### Crystals of space group R3m that contain phosphorus: maximum zone-centre phonon frequency without LO shift, lattice parameter a and minimum optical phonon frequency

This table holds calculated maximum zone-centre phonon frequency without LO shift, lattice parameter a and minimum optical phonon frequency for 10 crystals of space group R3m that contain phosphorus. The method was MACE-MPA-0+D3(BJ), and the program MACE.

```json
[
  {"crystal": "BaYbPI", "max. phonon at Γ, no LO shift (cm⁻¹)": 232.0, "a (Å)": 4.496, "min. optical phonon at Γ (cm⁻¹)": 77},
  {"crystal": "In4SbAsP2", "max. phonon at Γ, no LO shift (cm⁻¹)": 316.8, "a (Å)": 4.321, "min. optical phonon at Γ (cm⁻¹)": 29},
  {"crystal": "InTlP2", "max. phonon at Γ, no LO shift (cm⁻¹)": 320.5, "a (Å)": 4.208, "min. optical phonon at Γ (cm⁻¹)": 42},
  {"crystal": "Ga2In3As3P2", "max. phonon at Γ, no LO shift (cm⁻¹)": 351.2, "a (Å)": 4.147, "min. optical phonon at Γ (cm⁻¹)": 33},
  {"crystal": "CaMgPI", "max. phonon at Γ, no LO shift (cm⁻¹)": 290.4, "a (Å)": 4.107, "min. optical phonon at Γ (cm⁻¹)": 76},
  {"crystal": "CaMgPBr", "max. phonon at Γ, no LO shift (cm⁻¹)": 322.1, "a (Å)": 4.047, "min. optical phonon at Γ (cm⁻¹)": 81},
  {"crystal": "CaMgPCl", "max. phonon at Γ, no LO shift (cm⁻¹)": 331.4, "a (Å)": 4.020, "min. optical phonon at Γ (cm⁻¹)": 109},
  {"crystal": "Ga4InAs2P3", "max. phonon at Γ, no LO shift (cm⁻¹)": 364.9, "a (Å)": 3.971, "min. optical phonon at Γ (cm⁻¹)": 39},
  {"crystal": "MnZnPCl", "max. phonon at Γ, no LO shift (cm⁻¹)": 351.8, "a (Å)": 3.952, "min. optical phonon at Γ (cm⁻¹)": 69},
  {"crystal": "GePbP2", "max. phonon at Γ, no LO shift (cm⁻¹)": 386.0, "a (Å)": 3.803, "min. optical phonon at Γ (cm⁻¹)": -25}
]
```

As a tendency, the crystals whose maximum zone-centre phonon frequency without LO shift is higher show a smaller lattice parameter a. Against the tendency, InTlP2 shows a higher maximum zone-centre phonon frequency without LO shift than CaMgPI (320.5 cm⁻¹ against 290.4 cm⁻¹) together with a larger lattice parameter a (4.208 Å against 4.107 Å). Among these crystals the lattice parameter a is largest for BaYbPI (4.496 Å) and smallest for GePbP2 (3.803 Å). The lattice parameter a grows at each step of the series CaMgPCl 4.020 Å, CaMgPBr 4.047 Å, CaMgPI 4.107 Å, in which one element descends its group. In the table below, a negative phonon frequency denotes an imaginary frequency. Such a value indicates that the structure is not stable in this form.